### Computed density of states near the Fermi level and Fermi velocity across crystals of three elements

The following table gives density of states near the Fermi level and Fermi velocity for each of 13 crystals of three elements, as calculated at the r2SCAN level in VASP 6.6.1. These calculations start from structures that had previously been relaxed with PBEsol.

```
crystal  structure  DOS within 0.2 eV of the Fermi level (states/eV per atom)  mean Fermi velocity (×10⁵ m/s)
Ti2CuRu     P4/mmm                                                      0.906                             2.8
Al2CoNi        R3m                                                      0.658                             3.1
CoNi2Pt       Pmmm                                                      0.950                             3.2
Co2IrMo     P4/mmm                                                      0.685                             3.3
Ti2HC         R-3m                                                      0.547                             3.5
Zr2NiPd     P4/mmm                                                      1.107                             3.7
ZrVN2         R-3m                                                      0.467                             4.5
MgScGe2       Amm2                                                      0.428                             4.6
TaNi2Pb    Heusler                                                      0.419                             5.1
ZrWSi2        Pmmm                                                      0.518                             5.8
CoNiSn2      P-3m1                                                      0.568                             6.0
LiWO2         R-3m                                                      0.208                             7.7
HfInAu2    Heusler                                                      0.291                             8.5
```

Among these crystals, Zr2NiPd has the highest density of states near the Fermi level (1.107 states/eV per atom), while LiWO2 has the lowest (0.208 states/eV per atom). When the crystals are compared pairwise, the one with the higher Fermi velocity mostly has the lower density of states near the Fermi level. Not every pair follows the rule. For Zr2NiPd the Fermi velocity is 3.7 ×10⁵ m/s and for Al2CoNi it is 3.1 ×10⁵ m/s, yet the density of states near the Fermi level of Zr2NiPd (1.107 states/eV per atom) is higher than that of Al2CoNi (0.658 states/eV per atom). The same kind of deviation is seen between CoNiSn2 and ZrVN2. The Fermi velocity of CoNiSn2 is higher than that of ZrVN2 (6.0 ×10⁵ m/s and 4.5 ×10⁵ m/s), and yet the density of states near the Fermi level of CoNiSn2 is higher, at 0.568 states/eV per atom against 0.467 states/eV per atom.